Here we collect 9 crystals that contain magnesium and their elastic constant C33, mean nearest-neighbour distance, transverse speed of sound and minimum direct gap. Every value was calculated with PBE, using VASP.

| crystal | structure | C33 (GPa) | mean nearest-neighbour distance (Å) | transverse speed of sound (km/s) | minimum direct gap (eV) |
|---|---|---|---|---|---|
| MgSnN2 | P-4m2 | 165.29 | 2.099 | 3.513 | 0.76 |
| BaMg2P2 | P-3m1 | 102.27 | 2.768 | 3.417 | 1.76 |
| Li2MgPbP2O8 | P-3 | 144.48 | 1.742 | 3.277 | 4.88 |
| MgTi2GeO6 | R3 | 191.19 | 1.944 | 3.015 | 2.06 |
| Mg2ZnS3 | P3m1 | 106.89 | 2.408 | 2.941 | 2.53 |
| Mg3TeSeS | P3m1 | 76.01 | 2.569 | 2.248 | 1.45 |
| Mg2HgTe2S | P3m1 | 65.99 | 2.660 | 1.712 | 0.29 |
| MgHfAs2 | I-42d | 63.55 | 2.610 | 1.537 | 1.65 |
| MgCl2 | I-42d | 8.95 | 2.361 | 1.288 | 5.46 |

On the whole, the elastic constant C33 and the transverse speed of sound go up together: a higher elastic constant C33 tends to come with a higher transverse speed of sound. MgTi2GeO6 and BaMg2P2 do not follow this. The elastic constant C33 of MgTi2GeO6 is higher (191.19 GPa versus 102.27 GPa), but its transverse speed of sound of 3.015 km/s is lower than the 3.417 km/s of BaMg2P2. MgSnN2 comes out with the highest transverse speed of sound, at 3.513 km/s, while MgCl2 has the lowest transverse speed of sound, at 1.288 km/s.